## Calculated density of states near the Fermi level, change in volume per atom and substitution energy for tin-doped crystals that contain nickel

The table below holds density of states near the Fermi level, change in volume per atom and substitution energy for 11 tin-doped crystals that contain nickel. All values were calculated with PBEsol using VASP 6.6.1.

```
crystal     crystal structure                      defect  DOS within 0.4 eV of the Fermi level (states/eV per atom)  change in volume (%)  substitution energy (eV)
NiS2                     Pa-3  Sn-doped, cell of 24 atoms                                                       0.67                 6.289                       1.4
TlNi2S2                I4/mmm  Sn-doped, cell of 25 atoms                                                       0.80                 3.805                       1.5
CoNi3Si8               I4/mmm  Sn-doped, cell of 24 atoms                                                       0.22                 3.499                       1.5
TiNiSi                   Pnma  Sn-doped, cell of 24 atoms                                                       0.57                 3.236                       1.9
NiSiAs           half-Heusler  Sn-doped, cell of 24 atoms                                                       0.54                 2.942                       0.4
Al2Ni               CdI2 type  Sn-doped, cell of 27 atoms                                                       0.44                 2.438                       0.9
Hf6Ni16Ge7              Fm-3m  Sn-doped, cell of 29 atoms                                                       0.60                 1.971                       1.0
AlNi                     R-3m  Sn-doped, cell of 32 atoms                                                       0.48                 1.948                       1.2
AlNi4As3                P-6m2  Sn-doped, cell of 32 atoms                                                       0.53                 1.439                       0.5
AlNi2AuSb2                R3m  Sn-doped, cell of 24 atoms                                                       0.41                -0.123                       0.0
Zr4Ni2N                 Fd-3m  Sn-doped, cell of 28 atoms                                                       0.93                -0.490                      -0.4
```

The highest substitution energy belongs to Sn-doped TiNiSi (1.9 eV) and the lowest to Sn-doped Zr4Ni2N (-0.4 eV). Where the substitution energy is higher, the change in volume per atom is mostly larger too. Sn-doped TiNiSi and Sn-doped NiS2 go against the trend. Substitution energy: 1.9 eV and 1.4 eV. Change in volume per atom: 3.236 % and 6.289 %, so the change in volume per atom of Sn-doped TiNiSi is smaller. Energies are for neutral defects, with atoms taken from or returned to the pure elements.